Calculated band gaps for crystals that contain tellurium

With PBEsol+D3(BJ) in the unnamed code, the band gaps were calculated for 11 crystals that contain tellurium. The results are listed in the table. The mean atomic mass is not a result of the calculations. It follows from the formula.

| crystal | band gap (eV) | mean atomic mass (u) |
|---|---|---|
| Mo3Te6H (P1) | 0.0 | 105 |
| ZnTe (zinc blende) | 1.4 | 96 |
| TeO2 (Pbca) | 2.0 | 53 |
| MoTe2 (P6_3/mmc) | 0.4 | 117 |
| Na2Te (antifluorite) | 2.2 | 58 |
| HgTe (P3_121) | 0.2 | 164 |
| Li2Te (antifluorite) | 2.2 | 47 |
| PtTe (R-3m) | 0.0 | 161 |
| Mo3Te6H (Cm) | 0.0 | 105 |
| TeO2 (P2_12_12_1) | 2.9 | 53 |
| LiInTe2 (chalcopyrite) | 1.6 | 94 |

In most cases, a larger band gap goes with a lower mean atomic mass. Exceptions may occur. One exception is HgTe compared with Mo3Te6H (P1): HgTe has the larger band gap of the two (0.2 eV against 0.0 eV), yet its mean atomic mass is higher (164 u against 105 u).